Listed are 10 crystals of space group R3m with their volume per atom and Fermi velocity, as calculated in Quantum ESPRESSO 7.5 with LDA.

```
crystal  volume per atom (Å³)  mean Fermi velocity (×10⁵ m/s)
Si3C                     13.9                            8.26
SiGePb2                  26.7                            8.02
Al2AsN                   15.5                            4.96
SiGeSn2                  27.1                            4.75
GaInAsN                  18.2                            4.45
ReSeS                    17.6                            3.71
TaS2                     18.2                            2.87
NbS2                     18.1                            2.63
LiAlPCl                  21.1                            2.37
CdSnN2                   15.2                            1.92
```

The Fermi velocity ranged from 1.92 ×10⁵ m/s for CdSnN2 to 8.26 ×10⁵ m/s for Si3C. No clear relation between volume per atom and Fermi velocity was found in this table. Although Al2AsN and CdSnN2 were close in volume per atom (15.5 Å³, 15.2 Å³), their Fermi velocity was not: 4.96 ×10⁵ m/s for Al2AsN, 1.92 ×10⁵ m/s for CdSnN2.